**Ionisation energy and band gap of films with (010) faces**

The following table reports the ionisation energy and band gap of 8 films with (010) faces. All values were computed at the PBEsol+D3 level with GPAW 26.7.0. The crystal structures had previously been relaxed with PBE.

```
crystal           crystal structure    film  ionisation energy (eV)  band gap (eV)
Ga2Te3(010)                      Cc   6.4 Å                     5.0           0.54
Zn3CdHg2Se6(010)                 Cm  19.0 Å                     5.5           0.59
GaIn2AsP2(010)                 Imm2   8.3 Å                     5.1           0.92
SnSiO4(010)                    Cmmm  13.0 Å                     7.3           1.38
GaIn4As5(010)                  Imm2  10.8 Å                     4.8           0.60
LiBC5(010)                     Amm2   7.6 Å                     5.1           0.60
Sb4Te3Se3(010)                 C2/m   6.2 Å                     4.7           0.20
CaMgC4(010)                      Cm   7.4 Å                     6.0           2.67
```

Among the crystals considered, CaMgC4(010) has the largest band gap (2.67 eV) and Sb4Te3Se3(010) the smallest (0.20 eV). For most of the crystals, a larger band gap goes together with a higher ionisation energy. An exception is GaIn2AsP2(010): its band gap (0.92 eV) is larger than that of Zn3CdHg2Se6(010) (0.59 eV), yet its ionisation energy (5.1 eV) is lower than that of Zn3CdHg2Se6(010) (5.5 eV).